# Bulk modulus, maximum zone-centre phonon frequency without LO shift, Debye temperature and Young's modulus of crystals of space group Pmm2

The table below lists bulk modulus, maximum zone-centre phonon frequency without LO shift, Debye temperature and Young's modulus for 6 crystals of space group Pmm2. All values were calculated with MACE-MPA-0 in MACE.

| crystal | bulk modulus (GPa) | max. phonon at Γ, no LO shift (cm⁻¹) | elastic Debye temperature (K) | Young's modulus (GPa) |
|---|---|---|---|---|
| TiWC2 | 339.2 | 600.8 | 557.12 | 358.5 |
| NaLaTi2O6 | 143.9 | 782.1 | 556.71 | 185.5 |
| TiVSi2 | 153.0 | 380.7 | 484.97 | 151.4 |
| Ti2Al3Rh | 138.1 | 338.4 | 443.48 | 145.6 |
| Fe2Ni6Pd3Pt | 190.6 | 242.7 | 389.34 | 208.4 |
| ScHf2Nb | 112.0 | 169.4 | 235.65 | 99.2 |

Crystals with a higher Young's modulus mostly have a higher bulk modulus as well. It is a tendency, not a strict rule. Compare NaLaTi2O6 with TiVSi2. NaLaTi2O6 has the higher Young's modulus of the two, 185.5 GPa against 151.4 GPa. Its bulk modulus is still lower, 143.9 GPa against 153.0 GPa.